Runs with LDA in VASP 6.6.1 give the Fermi velocity and density of 18 crystals of space group F-43m shown below.

```json
[
  {"crystal": "InAgAuPd", "mean Fermi velocity (×10⁵ m/s)": 11.71, "density (g/cm³)": 13.202},
  {"crystal": "LiGaInPt", "mean Fermi velocity (×10⁵ m/s)": 10.90, "density (g/cm³)": 10.407},
  {"crystal": "LiGaAuPt", "mean Fermi velocity (×10⁵ m/s)": 10.25, "density (g/cm³)": 13.346},
  {"crystal": "NiCu2Sn", "mean Fermi velocity (×10⁵ m/s)": 8.96, "density (g/cm³)": 9.787},
  {"crystal": "NiAg2Sn", "mean Fermi velocity (×10⁵ m/s)": 8.39, "density (g/cm³)": 10.432},
  {"crystal": "Li2PdSb", "mean Fermi velocity (×10⁵ m/s)": 8.35, "density (g/cm³)": 6.627},
  {"crystal": "InAuPdSn", "mean Fermi velocity (×10⁵ m/s)": 7.40, "density (g/cm³)": 11.753},
  {"crystal": "NiAu2Sn", "mean Fermi velocity (×10⁵ m/s)": 6.86, "density (g/cm³)": 14.709},
  {"crystal": "Ni2AuSn", "mean Fermi velocity (×10⁵ m/s)": 6.32, "density (g/cm³)": 12.663},
  {"crystal": "InNi2Au", "mean Fermi velocity (×10⁵ m/s)": 5.80, "density (g/cm³)": 12.672},
  {"crystal": "MnAlAgPt", "mean Fermi velocity (×10⁵ m/s)": 5.37, "density (g/cm³)": 11.148},
  {"crystal": "MnAgPtGe", "mean Fermi velocity (×10⁵ m/s)": 5.08, "density (g/cm³)": 12.039},
  {"crystal": "VAlRe2", "mean Fermi velocity (×10⁵ m/s)": 3.70, "density (g/cm³)": 13.560},
  {"crystal": "MnCoAgSn", "mean Fermi velocity (×10⁵ m/s)": 3.49, "density (g/cm³)": 9.749},
  {"crystal": "TaAlAgRu", "mean Fermi velocity (×10⁵ m/s)": 2.62, "density (g/cm³)": 11.396},
  {"crystal": "TaMnAlRu", "mean Fermi velocity (×10⁵ m/s)": 2.38, "density (g/cm³)": 11.215},
  {"crystal": "Co2NiSn", "mean Fermi velocity (×10⁵ m/s)": 1.74, "density (g/cm³)": 10.093},
  {"crystal": "LaDyZnCd", "mean Fermi velocity (×10⁵ m/s)": 0.80, "density (g/cm³)": 8.050}
]
```

The highest Fermi velocity belongs to InAgAuPd (11.71 ×10⁵ m/s), the lowest to LaDyZnCd (0.80 ×10⁵ m/s). No clear trend links density to Fermi velocity in this table. Down one group, the Fermi velocity falls at each step: NiCu2Sn 8.96 ×10⁵ m/s, NiAg2Sn 8.39 ×10⁵ m/s, NiAu2Sn 6.86 ×10⁵ m/s. Whether every crystal listed can be made remains open, since calculations of this kind do not show it. Some exist only on paper.